# Computed defect formation energy, density of states near the Fermi level and maximum shift of a host atom for a set of point defects in crystals that contain arsenic

The table lists the defect formation energy, density of states near the Fermi level and maximum shift of a host atom of 10 point defects in crystals that contain arsenic. All values were calculated with PBEsol in VASP 6.6.1.

| crystal | crystal structure | defect | defect formation energy (eV) | DOS within 0.4 eV of the Fermi level (states/eV per atom) | max. shift of a host atom (Å) |
|---|---|---|---|---|---|
| AlGaAsN | P3m1 | Ga vacancy (4-fold site), cell of 31 atoms | −0.1 | 0.136 | 0.41 |
| MoAs | P6_3/mmc | Mo vacancy (site 2 of 2), cell of 31 atoms | 0.3 | 0.488 | 0.09 |
| GaInBAs3 | P3m1 | Ga interstitial, cell of 25 atoms | 1.2 | 0.185 | 3.01 |
| Ga2SbAs | R3m | H interstitial, cell of 33 atoms | 1.3 | 0.110 | 0.46 |
| ZrCuSiAs | P4/nmm | Cu-on-As antisite, cell of 32 atoms | 1.8 | 0.239 | 0.04 |
| Al7GaAs8 | C2/m | Al vacancy (site 4 of 4), cell of 31 atoms | 1.8 | 0.384 | 0.21 |
| Mg4PbAs2P2 | P4/mmm | Pb vacancy, cell of 35 atoms | 2.3 | 0.518 | 0.29 |
| BaNiRuAs2 | I-4m2 | Ba vacancy, cell of 24 atoms | 2.4 | 0.653 | 0.17 |
| NiIrAs | P4/nmm | Ir-on-As antisite, cell of 24 atoms | 3.1 | 0.704 | 0.14 |
| CaPd2As2 | I4/mmm | As-on-Ca antisite, cell of 25 atoms | 3.7 | 0.404 | 0.16 |

- Across the table, the density of states near the Fermi level is highest for the Ir-on-As antisite in NiIrAs and lowest for the H interstitial in Ga2SbAs. The two values are 0.704 states/eV per atom and 0.110 states/eV per atom.
- The data show a tendency for the defect formation energy and the density of states near the Fermi level to move together. A crystal with a higher defect formation energy mostly has a higher density of states near the Fermi level.
- The Cu-on-As antisite in ZrCuSiAs runs against this tendency when compared with the Mo vacancy in MoAs. Its defect formation energy is higher, with 1.8 eV as opposed to 0.3 eV. Its density of states near the Fermi level, however, is lower, with 0.239 states/eV per atom as opposed to 0.488 states/eV per atom.
- A mean density of states near the Fermi level of 0.204 states/eV per atom is found for the 4 crystals that contain gallium. The other crystals give a mean of 0.501 states/eV per atom.